### Calculated mean nearest-neighbour distance and minimum direct gap for crystals of three elements

The table gives mean nearest-neighbour distance and minimum direct gap of 12 crystals of three elements. These are calculated values, obtained with PBEsol in GPAW 26.7.0.

```
crystal         structure  mean nearest-neighbour distance (Å)  minimum direct gap (eV)
ScBN2                P3m1                                1.685                      1.9
W3MoO12              P4mm                                1.813                      0.3
Ge2SnN4            P2_1/m                                1.873                      1.2
Si3GeC4                Cm                                1.896                      2.7
SiPbO3                R32                                1.945                      0.7
Mg2CdO3            I4/mmm                                2.113                      2.5
Cd4GeS6                Cc                                2.381                      1.3
IrSbS               P2_13                                2.457                      1.5
LiSbSe2              P3m1                                2.637                      0.4
Ca2AuN            Heusler                                2.887                      0.5
LiTlI2             P4/mmm                                3.406                      1.8
CsSrI3   cubic perovskite                                3.433                      3.8
```

Knowing the mean nearest-neighbour distance of a crystal in this table does not help predict its minimum direct gap. The mean nearest-neighbour distance of Ge2SnN4 is 1.873 Å, close to the 1.896 Å of Si3GeC4. The minimum direct gap is not close: 1.2 eV for Ge2SnN4, 2.7 eV for Si3GeC4.